### Calculated minimum optical phonon frequency and lattice parameter c of crystals of the CdI2 type that contain sulfur

GPAW calculations with PBE+D3(BJ) provided the minimum optical phonon frequency and lattice parameter c of the 6 crystals of the CdI2 type that contain sulfur in the table.

```
crystal  min. optical phonon at Γ (cm⁻¹)  c (Å)
SnS2                              202.86  5.788
IrS2                              217.38  4.711
VS2                               255.59  5.603
NbS2                              234.80  5.732
TaS2                              227.85  5.774
PtS2                              294.80  4.641
```

PtS2 has the highest minimum optical phonon frequency in the table, 294.80 cm⁻¹. The lowest value, 202.86 cm⁻¹, belongs to SnS2. The minimum optical phonon frequency tends to fall as the lattice parameter c rises across the table.

NbS2 departs from this tendency: its lattice parameter c is larger than that of IrS2 (5.732 Å against 4.711 Å), yet its minimum optical phonon frequency is higher (234.80 cm⁻¹ against 217.38 cm⁻¹). For VS2 255.59 cm⁻¹, NbS2 234.80 cm⁻¹, TaS2 227.85 cm⁻¹, which differ only in one element taken from successive periods of the same group, the minimum optical phonon frequency decreases steadily.